Maximum gap near the Fermi level, change in volume per atom and substitution energy of point defects in crystals that contain gallium

We start with a table of 12 point defects in crystals that contain gallium. Its columns show the maximum gap near the Fermi level, change in volume per atom and substitution energy, each calculated with the unnamed code at the r2SCAN+D3(BJ)-ATM level.

```
crystal     crystal structure                                                               defect  max. gap near the Fermi level (eV)  change in volume (%)  substitution energy (eV)
GaAgSe2                 I-42d                                           Al-doped, cell of 40 atoms                                0.96                −0.110                     −0.77
GaCuSe2                 I-42d                                           Ti-doped, cell of 32 atoms                                0.40                 0.551                     −0.69
GaInN2                     Cm                                           Si-doped, cell of 36 atoms                                0.79                −0.494                     −0.45
GaN                  wurtzite                                            V-doped, cell of 48 atoms                                1.74                 0.348                      0.09
Zn3Ga2Se6                  R3                                           Li-doped, cell of 33 atoms                                1.71                 0.012                      0.23
Ga4GeSb2Se              I-42m                                           Bi-doped, cell of 40 atoms                                0.30                 0.518                      0.55
Ga4SnSb2Te              I-42m                                           Bi-doped, cell of 32 atoms                                0.23                 0.107                      0.96
Ga2O3                    C2/m                                           Ca-doped, cell of 30 atoms                                2.94                 4.141                      1.24
GaCuSeS                    Cc  I-doped, +0.75% biaxial strain in the (001) plane, cell of 32 atoms                                0.70                 3.094                      2.36
GaAs              zinc blende                                            P-doped, cell of 32 atoms                                0.30                 0.954                      2.92
GaAgO2                 Pna2_1                                           Cd-doped, cell of 32 atoms                                0.39                 1.388                      3.85
InGaZnO4                  R3m                                            H-doped, cell of 28 atoms                                2.35                 1.208                      5.12
```

There is a tendency here: the larger the change in volume per atom, the higher the substitution energy. It does not hold for every pair. Not every pair follows this. The substitution energy of Ti-doped GaCuSe2 (−0.69 eV) is lower than that of Li-doped Zn3Ga2Se6 (0.23 eV), even though Ti-doped GaCuSe2 has a larger change in volume per atom, 0.551 % against 0.012 %. The 3 crystals that contain oxygen have a mean change in volume per atom of 2.246 %, while the rest have a mean of 0.553 %. Of the crystals in the table, Ca-doped Ga2O3 has the largest change in volume per atom, at 4.141 %, and Si-doped GaInN2 has the smallest, at −0.494 %. Each defect is neutral, and its energy is given for atoms exchanged with the pure elements.